# Calculated values of lattice parameter a, elastic constant C11 and density of states near the Fermi level for crystals of the CsCl type that contain gold

The following table contains calculated lattice parameter a, elastic constant C11 and density of states near the Fermi level for 7 crystals of the CsCl type that contain gold. The calculations were done with PBE in VASP 6.6.1.

```json
[
  {"crystal": "ZnAu", "a (Å)": 3.188, "C11 (GPa)": 121.2, "DOS within 0.2 eV of the Fermi level (states/eV per atom)": 0.25},
  {"crystal": "CdAu", "a (Å)": 3.393, "C11 (GPa)": 90.4, "DOS within 0.2 eV of the Fermi level (states/eV per atom)": 0.25},
  {"crystal": "MgAu", "a (Å)": 3.302, "C11 (GPa)": 102.2, "DOS within 0.2 eV of the Fermi level (states/eV per atom)": 0.28},
  {"crystal": "InAu", "a (Å)": 3.506, "C11 (GPa)": 63.5, "DOS within 0.2 eV of the Fermi level (states/eV per atom)": 0.42},
  {"crystal": "LuAu", "a (Å)": 3.536, "C11 (GPa)": 138.3, "DOS within 0.2 eV of the Fermi level (states/eV per atom)": 0.49},
  {"crystal": "MnAu", "a (Å)": 3.199, "C11 (GPa)": 132.3, "DOS within 0.2 eV of the Fermi level (states/eV per atom)": 0.57},
  {"crystal": "HfAu", "a (Å)": 3.397, "C11 (GPa)": 138.8, "DOS within 0.2 eV of the Fermi level (states/eV per atom)": 1.24}
]
```

Looking at the elastic constants C11 and densities of states near the Fermi level together, a higher elastic constant C11 is mostly accompanied by a higher density of states near the Fermi level. For ZnAu and InAu, the trend is reversed: ZnAu has the higher elastic constant C11 of the two (121.2 GPa and 63.5 GPa), but the density of states near the Fermi level of ZnAu (0.25 states/eV per atom) is lower than that of InAu (0.42 states/eV per atom). The elastic constant C11 of LuAu (138.3 GPa) is close to that of HfAu (138.8 GPa), whereas the density of states near the Fermi level is 0.49 states/eV per atom for LuAu and 1.24 states/eV per atom for HfAu.